## Computed density of states near the Fermi level and Debye temperature for crystals of four elements

Using the unnamed code at the r2SCAN level, we obtained the density of states near the Fermi level and Debye temperature of 8 crystals of four elements, as listed below. The mean atomic mass is not a calculated quantity but follows directly from the chemical formula.

\begin{tabular}{lrrrr}
\hline
crystal & structure & DOS within 0.2 eV of the Fermi level (states/eV per atom) & elastic Debye temperature (K) & mean atomic mass (u) \\
\hline
TiV2MoN4 & P3m1 & 0.5 & 902.4 & 38 \\
Ti2NbC2N & I4mm & 0.3 & 884.2 & 38 \\
HfTiCO & P4/mmm & 0.4 & 598.9 & 64 \\
ZrHfNb2N4 & P-6m2 & 0.4 & 623.8 & 64 \\
Ta2NbSiC4 & P3m1 & 0.3 & 457.4 & 66 \\
SrVNiAs2 & I-4m2 & 0.4 & 288.3 & 69 \\
TaNbMoP3 & P3m1 & 0.4 & 530.5 & 77 \\
CuAgRhIr & P3m1 & 0.9 & 323.4 & 117 \\
\hline
\end{tabular}

With few exceptions, the mean atomic mass is lower where the Debye temperature is higher. Exceptions do occur. TaNbMoP3 has a higher Debye temperature than Ta2NbSiC4 (530.5 K against 457.4 K), yet its mean atomic mass is higher (77 u against 66 u). At 902.4 K, the Debye temperature of TiV2MoN4 is the highest in the table. That of SrVNiAs2, 288.3 K, is the lowest. Averaged over the 3 crystals that contain nitrogen, the Debye temperature is 803.5 K. The remaining ones average 439.7 K.